Crystals of space group P3m1 that contain sulfur: mean nearest-neighbour distance, density and formation energy

In VASP 6.6.1, with r2SCAN+D3(BJ), the mean nearest-neighbour distance, density and formation energy were calculated for 16 crystals of space group P3m1 that contain sulfur, and the table reports the results.

```
crystal,mean nearest-neighbour distance (Å),density (g/cm³),formation energy (eV/atom)
VSnSe2S2,2.5181,4.9,-0.6590
TiTaSnS6,2.4814,4.9,-1.1031
Tl8TeSe4S3,2.7035,7.3,-0.2190
Pt4Te7S,2.6161,9.8,-0.4211
K4Ga4Se7S,2.7594,3.6,-0.1561
NbSn2SeS5,2.5525,4.7,-0.7276
In4TeSe2S,2.6658,5.3,-0.6056
MoSnSeS3,2.5196,5.2,-0.5108
TiWSe2S2,2.4571,6.3,-1.0178
WSeS,2.4494,8.5,-0.7874
TaW3SeS7,2.4304,7.7,-0.9922
ReW3Se3S5,2.4328,8.4,-0.6986
PtSnSe3S,2.5689,7.0,-0.4663
TaMoSe2S2,2.4884,6.9,-0.9547
NbSnSe2S2,2.5929,5.4,-0.6214
Pt4Se5S3,2.4639,8.8,-0.4561
```

The largest mean nearest-neighbour distance in the table belongs to K4Ga4Se7S (2.7594 Å), the smallest to TaW3SeS7 (2.4304 Å). Crystals with a larger mean nearest-neighbour distance mostly have a higher formation energy as well. The tendency does not hold for NbSn2SeS5 and Pt4Se5S3. Of the two, NbSn2SeS5 has the larger mean nearest-neighbour distance (2.5525 Å against 2.4639 Å), while its formation energy is lower: −0.7276 eV/atom against −0.4561 eV/atom. Also at odds with the tendency are TiTaSnS6 and ReW3Se3S5. With 2.4814 Å against 2.4328 Å, TiTaSnS6 has the larger mean nearest-neighbour distance, while its formation energy is lower (−1.1031 eV/atom compared with −0.6986 eV/atom for ReW3Se3S5). Consider TiWSe2S2 and Pt4Se5S3: the mean nearest-neighbour distances are nearly equal, 2.4571 Å and 2.4639 Å, but the formation energies are −1.0178 eV/atom and −0.4561 eV/atom.